Lead-doped crystals: change in volume per atom and distance to the site's neighbours

This page collects calculated change in volume per atom and distance to the site's neighbours for 8 lead-doped crystals. The calculations used MACE-MPA-0+D3(BJ) as implemented in MACE 0.3.16.

```json
[
  {"crystal": "AlAgO2", "crystal structure": "Pna2_1", "defect": "Pb-doped, cell of 32 atoms", "change in volume (%)": 4.594, "mean distance to neighbours (Å)": 2.1498},
  {"crystal": "Sc2S3", "crystal structure": "Fddd", "defect": "Pb-doped, cell of 40 atoms", "change in volume (%)": 2.877, "mean distance to neighbours (Å)": 2.7446},
  {"crystal": "Sr2SnO4", "crystal structure": "Cmce", "defect": "Pb-doped, cell of 28 atoms", "change in volume (%)": 2.776, "mean distance to neighbours (Å)": 2.1699},
  {"crystal": "BeCdGe2P4", "crystal structure": "I-4", "defect": "Pb-doped, cell of 40 atoms", "change in volume (%)": 1.794, "mean distance to neighbours (Å)": 2.6356},
  {"crystal": "Sb4Te5Se", "crystal structure": "R-3m", "defect": "Pb-doped, cell of 30 atoms", "change in volume (%)": 0.806, "mean distance to neighbours (Å)": 3.0985},
  {"crystal": "Ga3InSe4", "crystal structure": "P3m1", "defect": "Pb-doped, cell of 32 atoms", "change in volume (%)": 0.043, "mean distance to neighbours (Å)": 2.6976},
  {"crystal": "InSe", "crystal structure": "R3m", "defect": "Pb-doped, cell of 28 atoms", "change in volume (%)": -0.001, "mean distance to neighbours (Å)": 2.7982},
  {"crystal": "Sb2S3", "crystal structure": "C2/m", "defect": "Pb-doped, cell of 30 atoms", "change in volume (%)": -1.469, "mean distance to neighbours (Å)": 2.7702}
]
```

Across the table the distance to the site's neighbours ranges from 2.1498 Å for Pb-doped AlAgO2 to 3.0985 Å for Pb-doped Sb4Te5Se. The distance to the site's neighbours mostly runs against the change in volume per atom. A crystal whose change in volume per atom is larger usually has a smaller distance to the site's neighbours. Pb-doped Sc2S3 and Pb-doped BeCdGe2P4 break the pattern. Pb-doped Sc2S3 has the larger change in volume per atom, 2.877 % to 1.794 %, but its distance to the site's neighbours is larger, 2.7446 Å to 2.6356 Å. Averaged over the 3 crystals that contain selenium, the distance to the site's neighbours is 2.8648 Å. For the rest it is 2.4940 Å.